**Lattice parameter a and density for a set of crystals of space group P31m**

The following table gives calculated values for 8 crystals of space group P31m: the lattice parameter a and density, obtained with SevenNet-l3i5+D3(BJ) in SevenNet. Note on the mass column: these values follow from the formulas and are not calculated results. Some of these crystals exist only on paper, and calculations like these do not show which of them can be made.

```
crystal        mean atomic mass (u)  a (Å)  density (g/cm³)
Al5GaN6                        24.1   5.40             3.78
Si5PbC6                        35.0   5.47             5.20
Al3Ga2InN6                     34.9   5.56             5.02
MgZn5O6                        37.3   5.66             5.11
Mg3Zn2CdSe3S3                  54.1   7.03             3.82
Al2Ga3InAs6                    69.0   7.04             4.82
Mg3ZnCd2Se3S3                  58.0   7.12             3.94
AlGa3In2As6                    76.3   7.13             5.12
```

The lattice parameter a ranges from 5.40 Å for Al5GaN6 to 7.13 Å for AlGa3In2As6. On the whole, the lattice parameter a and the mean atomic mass rise together: where the lattice parameter a is larger, the mean atomic mass is mostly higher too. An exception can be seen in Al3Ga2InN6 and Si5PbC6. With a lattice parameter a of 5.56 Å against 5.47 Å, Al3Ga2InN6 has the larger lattice parameter a, and still its mean atomic mass is lower: 34.9 u against 35.0 u for Si5PbC6.